The band gaps given here for 9 crystals of four elements are calculated values, obtained with LDA in VASP. Relaxation of the crystal structures had been carried out with PBE before these calculations. The mean atomic mass follows from the composition and is therefore not a calculated result.

```json
[
  {"crystal": "YScIn2N4 (Pmm2)", "mean atomic mass (u)": 52, "band gap (eV)": 1.26},
  {"crystal": "Sr4Zr3SnO12 (P4/m)", "mean atomic mass (u)": 47, "band gap (eV)": 3.74},
  {"crystal": "SiGeN2O (Cc)", "mean atomic mass (u)": 29, "band gap (eV)": 3.56},
  {"crystal": "Ta2Nb4AsP5 (Cm)", "mean atomic mass (u)": 80, "band gap (eV)": 0.00},
  {"crystal": "TiCo6SiGe5 (P-6m2)", "mean atomic mass (u)": 61, "band gap (eV)": 0.00},
  {"crystal": "Zr4Mo2NO (P-3m1)", "mean atomic mass (u)": 73, "band gap (eV)": 0.00},
  {"crystal": "Sr2ZrTiO6 (P4/mmm)", "mean atomic mass (u)": 41, "band gap (eV)": 2.22},
  {"crystal": "Ga2FeNi5N2 (I4/mmm)", "mean atomic mass (u)": 52, "band gap (eV)": 0.00},
  {"crystal": "NaCdAsO4 (Pnma)", "mean atomic mass (u)": 39, "band gap (eV)": 1.97}
]
```

A mean band gap of 2.30 eV is found for the 5 crystals that contain oxygen. The others average 0.32 eV. In most cases, the band gap is smaller where the mean atomic mass is higher. One departure is seen for Sr4Zr3SnO12, whose mean atomic mass of 47 u is higher than the 39 u of NaCdAsO4, while its band gap of 3.74 eV is larger than the 1.97 eV of NaCdAsO4.

Some of these crystals exist only on paper, and calculations of this kind do not reveal whether all of them can be made.